I calculated the maximum atomic spin moment and substitution energy of 11 point defects in crystals that contain gallium with PBE in Quantum ESPRESSO 7.5, and the table below lists the results.

```
crystal     crystal structure                                                               defect  max. spin moment of an atom (μB)  substitution energy (eV)
Mn2GaTlCo4               R-3m                                           Fe-doped, cell of 32 atoms                             2.876                      -0.1
BaLaGaO4           P2_12_12_1                                           Ge-doped, cell of 28 atoms                             0.152                       1.8
GaP               zinc blende                                           Pb-doped, cell of 32 atoms                             0.090                       2.3
AlGaInP3                 Imm2                                           Sn-doped, cell of 30 atoms                             0.092                       2.4
AlGaIn2O6               P-6m2                                           Pb-doped, cell of 30 atoms                             0.140                       2.5
AlGaO3                    R3c                                           Cd-doped, cell of 40 atoms                             0.102                       4.2
MgAlGaO4                 Imma                                           Na-doped, cell of 28 atoms                             0.194                       4.6
GaInCdO4                 Imma                                            N-doped, cell of 28 atoms                             0.459                       4.8
GaPO4                     I-4                                           Ge-doped, cell of 30 atoms                             0.171                       5.2
GaAlN2                   C222  Pb-doped, −0.5% biaxial strain in the (110) plane, cell of 32 atoms                             0.138                       6.3
Al2GaInO6                  R3                                           Pb-doped, cell of 40 atoms                             0.139                       6.7
```

There is no clear trend linking the maximum atomic spin moment to the substitution energy across these rows.

For the record: neutral defects only, and energies relative to the pure elements for any atoms exchanged.